### Computed band gap and mean nearest-neighbour distance for crystals that contain oxygen

For 8 crystals that contain oxygen, the band gap and mean nearest-neighbour distance were calculated with revPBE in SIESTA and are given in the table. The mean atomic mass is fixed by the formula of each crystal.

<table>
<tr><th>crystal</th><th>band gap (eV)</th><th>mean atomic mass (u)</th><th>mean nearest-neighbour distance (Å)</th></tr>
<tr><td>ScAlGaInO6 (Cm)</td><td>2.57</td><td>35</td><td>1.899</td></tr>
<tr><td>Ba3HfSn2O9 (P-3m1)</td><td>1.71</td><td>65</td><td>2.281</td></tr>
<tr><td>SnSiO4 (Cmmm)</td><td>1.24</td><td>35</td><td>1.870</td></tr>
<tr><td>SnPbO3 (cubic perovskite)</td><td>0.30</td><td>75</td><td>2.266</td></tr>
<tr><td>MoSeO2 (P4/mmm)</td><td>0.00</td><td>52</td><td>2.070</td></tr>
<tr><td>NbRu3O8 (Cmmm)</td><td>0.00</td><td>44</td><td>1.983</td></tr>
<tr><td>Sr3Hf2TaO9 (P-3m1)</td><td>0.00</td><td>63</td><td>2.225</td></tr>
<tr><td>TiTaO4 (Cmmm)</td><td>0.00</td><td>49</td><td>2.021</td></tr>
</table>

Of all entries, Ba3HfSn2O9 has the largest mean nearest-neighbour distance (2.281 Å) and SnSiO4 the smallest mean nearest-neighbour distance (1.870 Å). In general, the mean atomic mass is higher where the mean nearest-neighbour distance is larger. Ba3HfSn2O9 and SnPbO3 are one exception to this tendency: Ba3HfSn2O9 has the larger mean nearest-neighbour distance (2.281 Å against 2.266 Å), yet its mean atomic mass is lower (65 u against 75 u).

Calculations with revPBE usually underestimate band gaps relative to measured values.